## Exercise on crystals of space group R-3m that contain phosphorus: density and volume per atom

For this exercise we calculated the density and volume per atom of 6 crystals of space group R-3m that contain phosphorus with PBEsol, using the unnamed plane-wave code, and collected the results in the table. The mean atomic mass in the table is not a result of the calculations. It follows from the formula alone.

| crystal | density (g/cm³) | mean atomic mass (u) | volume per atom (Å³) |
|---|---|---|---|
| Cd6As3P | 6.23 | 93.02 | 24.8 |
| CsCd4P3 | 5.55 | 84.43 | 25.3 |
| RbCd4P3 | 5.32 | 78.50 | 24.5 |
| NaCd4P3 | 5.31 | 70.69 | 22.1 |
| KCd4P3 | 5.09 | 72.71 | 23.7 |
| SnP3 | 4.36 | 52.91 | 20.2 |

In most cases, the crystal with the higher mean atomic mass also has the larger volume per atom. The tendency does not hold for Cd6As3P and CsCd4P3. The mean atomic mass of Cd6As3P is higher, 93.02 u against 84.43 u, but its volume per atom, 24.8 Å³, is smaller than that of CsCd4P3, 25.3 Å³. Of the crystals in the table, CsCd4P3 has the largest volume per atom, 25.3 Å³, and SnP3 has the smallest, 20.2 Å³.